Below are 9 point defects in crystals that contain lead with their maximum gap near the Fermi level and substitution energy, each calculated with PBEsol using Quantum ESPRESSO.

```
crystal	crystal structure	defect	max. gap near the Fermi level (eV)	substitution energy (eV)
PbSO3	P2_1/m	Tl-doped, cell of 30 atoms	3.1	1.80
PbI2	–	Tl-doped, sheet, cell of 36 atoms	1.9	1.12
Ba2HfPbO6	P4/mmm	In-doped, cell of 40 atoms	1.7	-0.43
PbBrF	P4/nmm	Te-doped, cell of 24 atoms	1.6	2.76
ZrTi2Pb3O9	Pmm2	Ag-doped, cell of 30 atoms	1.4	3.52
PbTiO3	P4mm	Ga-doped, cell of 30 atoms	1.1	0.94
Sc2SnPbO6	R3	Ti-doped, cell of 30 atoms	0.9	1.52
PbSb2Te4	–	Ag-doped, sheet, cell of 28 atoms	0.7	1.11
Si2PbC3	P3m1	Ga-doped, cell of 36 atoms	0.3	1.21
```

The maximum gap near the Fermi level spans from 0.3 eV for Ga-doped Si2PbC3 to 3.1 eV for Tl-doped PbSO3. Across the table, the substitution energy does not follow the maximum gap near the Fermi level in any obvious way.

All defects here are neutral. Their energies refer to atoms exchanged with the pure elements.